## Values of effective electron mass and band gap for crystals that contain germanium

Calculations with PBE in GPAW gave effective electron mass and band gap for 13 crystals that contain germanium. The table collects the results. Relaxation of the structures was done separately, with r2SCAN. The mean atomic mass is taken from the formula, not from the calculations.

```
crystal,structure,mean atomic mass (u),electron mass (mₑ),band gap (eV)
SiGeO4,P1,27.5,0.81,4.6
SiGeO4,Imm2,27.5,0.75,4.4
GeS2O6,P2_1/c,25.9,0.64,3.2
SiGeO4,I-4,27.5,0.55,4.9
Ge2SnO6,C222,40.0,0.55,2.6
ZrGeO4,P2_1,38.0,0.55,3.2
MgGeO2,R-3m,32.2,0.51,0.9
BaSrHfGeO6,F-43m,57.2,0.45,4.3
MgGeN2,R-3m,31.2,0.40,2.5
Si3Ge3N8,Cc,29.6,0.39,3.5
MgZnGe2O6,C2/c,33.1,0.31,2.5
SiGeSnN4,P2_1/m,39.4,0.28,1.8
ZnGeO3,R3c,37.2,0.23,1.8
```

The effective electron mass ranges from 0.23 mₑ for ZnGeO3 to 0.81 mₑ for SiGeO4 (P1). Where the band gap is larger, the effective electron mass is usually larger too. Compare MgZnGe2O6 with MgGeO2. The band gap of MgZnGe2O6 is larger: 2.5 eV against 0.9 eV. The effective electron mass of MgZnGe2O6 is smaller: 0.31 mₑ against 0.51 mₑ. Averaged over the 10 crystals that contain oxygen, the effective electron mass is 0.54 mₑ. Averaged over the others, it is 0.36 mₑ.

Band gaps from PBE are typically too small compared with measurement. Some crystals in this set exist only on paper. Calculations of this kind cannot tell which ones can be made.